### Computed maximum atomic spin moment and gap between filled and empty levels across point defects in crystals that contain magnesium

This table holds calculated maximum atomic spin moment and gap between filled and empty levels for 10 point defects in crystals that contain magnesium. The method was r2SCAN+rVV10, and the program was VASP. The crystal structures were relaxed beforehand with PBEsol.

```
crystal,crystal structure,defect,max. spin moment of an atom (μB),gap between filled and empty levels (eV)
Mg2Zn3O5,R3m,11.1% Mn,4.4,0.43
MgZn3O4,Pm,"Ni-doped, cell of 32 atoms",1.7,0.40
MgGa2O4,Imma,"Ga vacancy (4-fold site), cell of 27 atoms",0.6,0.00
Mg2Ti3O8,P6_3mc,"Ag-doped, cell of 26 atoms",0.4,0.00
MgGeN2,Pna2_1,"C-doped, cell of 32 atoms",0.4,1.15
Mg6ZnCdO8,P4/mmm,"As-doped, cell of 32 atoms",0.3,0.00
Mg4TeSe3,Cm,"8.33% Sb, −1.5% biaxial strain in the (001) plane",0.3,0.50
Mg2SiGeN4,P2_1,"Ga-doped, cell of 32 atoms",0.2,0.00
Mg2SiO4,spinel,"Ga-doped, cell of 28 atoms",0.1,0.00
Li6MgF8,Fm-3m,"F vacancy (5-fold site), cell of 29 atoms",0.1,1.23
```

Plotted against the maximum atomic spin moment, the gap between filled and empty levels shows no clear pattern. Split the table by whether the crystals contain oxygen. The 6 that do have a mean gap between filled and empty levels of 0.14 eV. The others have 0.72 eV.